## Point defects in crystals that contain potassium: substitution energy and distance to the site's neighbours

This table contains 16 point defects in crystals that contain potassium. Their substitution energy and distance to the site's neighbours were not taken from experiment but calculated with PET-OMAD-S in UPET 0.3.1.

```
crystal      crystal structure                                                              defect  substitution energy (eV)  mean distance to neighbours (Å)
K4Na4AsPCl2                 Pm                                          Se-doped, cell of 24 atoms                      0.71                            3.235
KAlTe2                  I4/mcm   Si-doped, −2% biaxial strain in the (001) plane, cell of 32 atoms                      1.44                            2.577
K2NbSbO6                  Pmm2                                          Ba-doped, cell of 40 atoms                     -2.63                            2.812
KAu4Sn2                 I4/mcm                                          Rb-doped, cell of 28 atoms                      0.15                            3.483
K4PCl                     R-3m                                           S-doped, cell of 24 atoms                     -2.39                            3.212
KNbO3                     Amm2                                           W-doped, cell of 30 atoms                      1.77                            1.940
KNbSe2                P6_3/mmc  Br-doped, −2% biaxial strain in the (0001) plane, cell of 32 atoms                      0.83                            2.689
KCu4S3                  P4/mmm                                           C-doped, cell of 32 atoms                      4.07                            1.890
KCu4As2                   R-3m                                          Zn-doped, cell of 28 atoms                      0.91                            2.485
KH                   rock salt                                          Cs-doped, cell of 32 atoms                      0.20                            2.962
KLaTi2O6                  Amm2                                          Bi-doped, cell of 40 atoms                      3.72                            2.733
K2AgBiSb2                P-4m2                                          Pb-doped, cell of 24 atoms                     -0.13                            3.047
KHg2                      Imma                                          Na-doped, cell of 24 atoms                      0.14                            3.701
K2Ag8Te3Se3               Pmm2                                          Ba-doped, cell of 32 atoms                     -2.11                            3.882
KBi2               cubic Laves                                          Sb-doped, cell of 24 atoms                      0.07                            3.303
KMo3Se3                 P6_3/m                                           P-doped, cell of 28 atoms                      0.83                            2.505
```

Among the listed crystals, the distance to the site's neighbours of Ba-doped K2Ag8Te3Se3 is largest and that of C-doped KCu4S3 is smallest, with 3.882 Å and 1.890 Å respectively. For most crystals in the table, a higher substitution energy is accompanied by a smaller distance to the site's neighbours. Against this tendency, the distance to the site's neighbours of Rb-doped KAu4Sn2 (3.483 Å) is larger than that of Ba-doped K2NbSbO6 (2.812 Å), even though the substitution energy of Rb-doped KAu4Sn2 (0.15 eV) is higher than that of Ba-doped K2NbSbO6 (-2.63 eV). The 3 crystals that contain niobium have a mean distance to the site's neighbours of 2.480 Å, the remaining ones a mean of 3.001 Å.

Defects are modelled as neutral. The atoms added or removed are exchanged with the pure elements in the energies given.